Maximum zone-centre phonon frequency without LO shift and formation energy of crystals of space group C2/m

Here are 11 crystals of space group C2/m, with their maximum zone-centre phonon frequency without LO shift and formation energy as calculated with MACE-MPA-0 using MACE.

| crystal | max. phonon at Γ, no LO shift (cm⁻¹) | formation energy (eV/atom) |
|---|---|---|
| Ge7TeSe6 | 178.79 | -0.196 |
| Mg2Ag5 | 219.57 | -0.176 |
| InAuS2 | 227.02 | -0.193 |
| Al4Ag3 | 267.39 | -0.052 |
| GaAuS2 | 272.95 | -0.196 |
| AlAuS2 | 374.25 | -0.475 |
| Ti3Cr2N5 | 490.19 | -1.253 |
| Zr4Nb2N3 | 495.09 | -1.138 |
| YScIn2N4 | 496.20 | -0.761 |
| ZrTa2N3 | 548.42 | -1.209 |
| Zr3Ti2N5 | 550.44 | -1.705 |

By and large, the higher the maximum zone-centre phonon frequency without LO shift, the lower the formation energy. Not every pair fits. With a maximum zone-centre phonon frequency without LO shift of 267.39 cm⁻¹, Al4Ag3 is ahead of Ge7TeSe6 at 178.79 cm⁻¹, but its formation energy of -0.052 eV/atom is higher than the -0.196 eV/atom of Ge7TeSe6. For formation energy, the 5 crystals that contain nitrogen average -1.213 eV/atom, against -0.215 eV/atom for the others. In the series AlAuS2 -0.475 eV/atom, GaAuS2 -0.196 eV/atom, InAuS2 -0.193 eV/atom, only one element changes, moving down its group, and the formation energy grows every time.